Below are the minimum direct gaps of 11 crystals that contain aluminium, as calculated using G0W0@PBE in ABINIT. Structural relaxation was carried out separately, with PBEsol, prior to these calculations. Unlike the other columns, the mean atomic mass is fixed by the formula and not calculated.

```
crystal    structure  mean atomic mass (u)  minimum direct gap (eV)
AlPO4            I-4                  20.3                     8.85
MgAl2C2        P-3m1                  20.5                     3.76
YAl2N3          P3m1                  30.8                     3.59
YAlN2          P-4m2                  36.0                     3.26
Al3AsP2         P3m1                  36.3                     3.15
Al2GaP3         P3m1                  36.1                     2.90
YAlInN3         P3m1                  45.5                     2.72
Al2InAsP2       P3m1                  50.9                     2.36
SrAlSiH         P3m1                  35.9                     1.66
AlIn2As3        P3m1                  80.2                     0.66
AlInSbAs        Pmm2                  84.6                     0.62
```

Of the crystals listed, AlPO4 has the largest minimum direct gap (8.85 eV) and AlInSbAs the smallest (0.62 eV). There is a general tendency for the mean atomic mass to be lower where the minimum direct gap is larger.

This does not hold for every pair. Al3AsP2 has the larger minimum direct gap (3.15 eV against 1.66 eV for SrAlSiH), yet its mean atomic mass is higher: 36.3 u against 35.9 u. Splitting the table, the 4 crystals that contain indium give a mean minimum direct gap of 1.59 eV and the others 3.88 eV.